Calculations with PET-OMat-S+D3(BJ), run in UPET, provide the substitution energy, distance to the site's neighbours and change in volume per atom of the 18 point defects in crystals that contain selenium listed below.

| crystal | crystal structure | defect | substitution energy (eV) | mean distance to neighbours (Å) | change in volume (%) |
|---|---|---|---|---|---|
| BiSe | P-3m1 | Te-doped, cell of 36 atoms | 0.29 | 3.05 | 0.9 |
| InSe | R3m | Al-doped, cell of 28 atoms | 3.03 | 2.84 | -2.1 |
| Ga2In2TeSe3 | P3m1 | Sb-doped, cell of 32 atoms | 1.08 | 2.83 | -0.9 |
| SnSeS | P3m1 | Cl-doped, cell of 24 atoms | -0.55 | 2.79 | 0.6 |
| MoSeS | P3m1 | Sb-doped, cell of 36 atoms | 4.67 | 2.74 | 1.9 |
| WSeS | P-6m2 | Sb-doped, cell of 36 atoms | 4.45 | 2.73 | 1.8 |
| GaInSe2 | P-6m2 | Hg-doped, cell of 32 atoms | 1.02 | 2.70 | -0.2 |
| PtSn2Se6 | P-3m1 | Hf-doped, cell of 36 atoms | -2.44 | 2.68 | 0.0 |
| Zr2SeS3 | P3m1 | Cl-doped, cell of 24 atoms | -0.57 | 2.68 | -0.5 |
| WSe2 | P6_3/mmc | Lu-doped, cell of 24 atoms | -0.50 | 2.66 | 2.3 |
| Sn2SeS3 | P3m1 | Sb-doped, cell of 24 atoms | 1.00 | 2.66 | 0.2 |
| Zn2SeS | P6_3mc | Cl-doped, cell of 32 atoms | 0.73 | 2.59 | 1.3 |
| Cd4Te3Se | P3m1 | S-doped, cell of 32 atoms | -0.55 | 2.59 | -2.0 |
| GaSe | R3m | Sb-doped, −1% biaxial strain in the (0001) plane, cell of 28 atoms | 1.87 | 2.59 | 0.4 |
| ZrSe2 | CdI2 type | V-doped, cell of 27 atoms | 2.57 | 2.56 | -2.4 |
| Mo2Se3S | Pmn2_1 | Cl-doped, cell of 24 atoms | 0.02 | 2.47 | -0.4 |
| Zn3Cd2SeS4 | R3m | As-doped, cell of 30 atoms | 2.33 | 2.39 | 1.3 |
| Se | P3_221 | S-doped, cell of 27 atoms | 0.00 | 2.27 | -0.3 |

Within this set, the substitution energy does not follow the distance to the site's neighbours in any recognizable way. Each defect is taken to be neutral, and its energy is for atoms exchanged with the pure elements.